Calculated ionisation energy, band gap and electron affinity for films with (11-20) faces

Below are 7 films with (11-20) faces. For each one, the table shows the ionisation energy, band gap and electron affinity that come out of our LDA calculations in VASP. We take the crystal structures as relaxed beforehand with r2SCAN, and compute everything here on top of them.

```
crystal,crystal structure,film,ionisation energy (eV),band gap (eV),electron affinity (eV)
Li2S(11-20),P6_3/mmc,5.8 Å,5.2,2.862,2.349
Pb2TeS(11-20),R-3m,4.4 Å,5.0,1.378,3.618
CdPb4Te4S(11-20),R3m,8.8 Å,5.0,0.944,4.069
InCdSbS(11-20),R3m,11.0 Å,5.2,0.736,4.418
InAgSe2(11-20),P3m1,8.6 Å,5.7,0.697,5.018
Al2SbP(11-20),P3m1,14.3 Å,4.9,0.656,4.261
HgGeS(11-20),P3m1,8.9 Å,5.3,0.605,4.659
```

Band gap and electron affinity tend to pull in opposite directions here: a larger band gap usually comes with a smaller electron affinity. Not every pair follows it. InCdSbS(11-20) has a band gap of 0.736 eV and Al2SbP(11-20) one of 0.656 eV, but the electron affinity of InCdSbS(11-20) is 4.418 eV, which is larger than the 4.261 eV of Al2SbP(11-20). Of all these crystals, Li2S(11-20) shows the smallest electron affinity at 2.349 eV, while InAgSe2(11-20) reaches 5.018 eV, the largest electron affinity here.